The table lists the lattice parameter a and minimum direct gap of 9 crystals of space group P-31m that contain oxygen, calculated with LDA in SIESTA 5.4.2. The mean atomic mass is not a calculated result but follows directly from the formula.

```
crystal  a (Å)  mean atomic mass (u)  minimum direct gap (eV)
HgAs2O6  4.921                    50                     1.40
GeSb2O6  5.338                    46                     1.69
PbSb2O6  5.373                    61                     2.14
CdAs2O6  4.891                    40                     2.14
PbAs2O6  4.941                    50                     2.47
CaSb2O6  5.302                    42                     2.59
SrSb2O6  5.333                    47                     2.88
BaSb2O6  5.364                    53                     2.95
SrAs2O6  4.911                    37                     3.57
```

The lattice parameter a ranges from 4.891 Å for CdAs2O6 to 5.373 Å for PbSb2O6. There is a broad tendency for the mean atomic mass and the lattice parameter a to rise together, with some exceptions. HgAs2O6 and GeSb2O6 run against this trend. The mean atomic mass of HgAs2O6 is higher (50 u versus 46 u), while its lattice parameter a is smaller (4.921 Å versus 5.338 Å). Going down the group for one element, as in CaSb2O6 5.302 Å, SrSb2O6 5.333 Å, BaSb2O6 5.364 Å, the lattice parameter a grows with each step.